# Computed net spin moment per atom and work function, single layers that contain sulfur

Scope: 12 single layers that contain sulfur. Quantities: net spin moment per atom and work function. Method: PBEsol, run in GPAW.

| crystal | net moment per atom (μB) | work function (eV) |
|---|---|---|
| Hf3VS8 | 0.08 | 5.874 |
| MnS | 0.56 | 4.881 |
| V3SnS8 | 0.23 | 5.672 |
| MnAsS3 | 0.40 | 5.147 |
| TiVSe2S2 | 0.09 | 5.316 |
| Hf2VSnS8 | 0.08 | 5.918 |
| TaV2S6 | 0.15 | 5.989 |
| NbCrSe2S2 | 0.39 | 5.315 |
| TiTaS4 | 0.11 | 6.036 |
| HfTiMoS6 | 0.10 | 5.698 |
| MnFeP2S6 | 0.78 | 5.072 |
| VPtSe2S2 | 0.19 | 5.338 |

Sorting by net spin moment per atom shows a tendency: a larger net spin moment per atom is usually paired with a smaller work function. The tendency does not hold for TaV2S6 and TiVSe2S2. Although TaV2S6 has the larger net spin moment per atom, 0.15 μB against 0.09 μB, its work function of 5.989 eV is larger than the 5.316 eV of TiVSe2S2. The 3 crystals that contain manganese have a mean net spin moment per atom of 0.58 μB. The others average 0.16 μB.